Computed with MACE-MPA-0 (MACE): distance to the site's neighbours and change in volume per atom for 6 point defects in crystals that contain zinc.

```
crystal   crystal structure                      defect  mean distance to neighbours (Å)  change in volume (%)
MgZnSiO4               Imma  Sb-doped, cell of 28 atoms                             2.17                 4.211
ZnGa2Te4                I-4  Pb-doped, cell of 35 atoms                             3.02                 2.443
Mg3Zn5O8               Imm2  Cd-doped, cell of 32 atoms                             2.20                 2.303
K4ZnAs2                R-3m  Cd-doped, cell of 28 atoms                             2.50                 1.259
ZnS                  P6_3mc  In-doped, cell of 36 atoms                             2.50                 1.079
Mg2Zn3O5                R3m                    11.1% Al                             1.81                −0.546
```

I see no consistent link between the change in volume per atom and the distance to the site's neighbours in these data. Sb-doped MgZnSiO4 tops the table in change in volume per atom with 4.211 %, while Mg2Zn3O5 with 11.1% Al sits at the bottom with −0.546 %.